### Table of Young's modulus and lattice parameter b for crystals of space group C222 that contain tin

Calculations with PBE in the unnamed plane-wave code gave Young's modulus and lattice parameter b for 7 crystals of space group C222 that contain tin, as tabulated below.

```
crystal  Young's modulus (GPa)   b (Å)
WMo2Sn6                  177.1   9.097
W2MoSn6                  174.3   9.096
Ti3SnO8                  132.2  10.075
TiSn3O8                  131.6  10.371
CoAuSn8                   69.5  11.541
AuPtSn8                   56.4  11.760
ZnNiSn8                   41.6  11.874
```

- The table shows a tendency for Young's modulus to be lower where lattice parameter b is larger.
- WMo2Sn6 and W2MoSn6 do not fit this pattern. Lattice parameter b is larger for WMo2Sn6 (9.097 Å against 9.096 Å), while its Young's modulus is higher (177.1 GPa against 174.3 GPa).
- At the top of the Young's modulus range is WMo2Sn6 with 177.1 GPa. At the bottom is ZnNiSn8 with 41.6 GPa.